The table lists 12 crystals of space group C2/m with their density, minimum direct gap and effective electron mass. I calculated all values with PBE in CP2K 2026.2.

| crystal | density (g/cm³) | minimum direct gap (eV) | electron mass (mₑ) |
|---|---|---|---|
| HfGeN2 | 9.020 | 1.41 | 0.58 |
| YIn3N4 | 7.452 | 0.32 | 0.08 |
| Pb6SeS5 | 7.326 | 0.41 | 0.15 |
| In4GeO8 | 5.924 | 1.07 | 0.21 |
| Ca2SnPbO6 | 5.911 | 0.81 | 0.37 |
| ScGaN2 | 5.504 | 1.45 | 0.42 |
| YGaO3 | 5.276 | 3.15 | 0.39 |
| LaYCu2O4 | 5.070 | 2.64 | 0.72 |
| BaSi2O5 | 4.839 | 4.03 | 0.49 |
| BaSnP2O8 | 4.125 | 3.40 | 0.70 |
| Mg4ZrGeO8 | 3.960 | 2.57 | 0.36 |
| K5Br2Cl3 | 2.200 | 4.53 | 0.43 |

As a rule, the minimum direct gap is smaller where the density is higher, with some exceptions. Compare HfGeN2 with Pb6SeS5: HfGeN2 has the higher density (9.020 g/cm³ versus 7.326 g/cm³), but a minimum direct gap (1.41 eV) that is larger than that of Pb6SeS5 (0.41 eV). Likewise, YGaO3 and Mg4ZrGeO8 do not follow the pattern. The higher density belongs to YGaO3 (5.276 g/cm³ vs. 3.960 g/cm³ for Mg4ZrGeO8), while the minimum direct gap of YGaO3, 3.15 eV, is larger than that of Mg4ZrGeO8, 2.57 eV. For the 3 entries that contain nitrogen, the mean density comes to 7.325 g/cm³. For the others it is 4.959 g/cm³.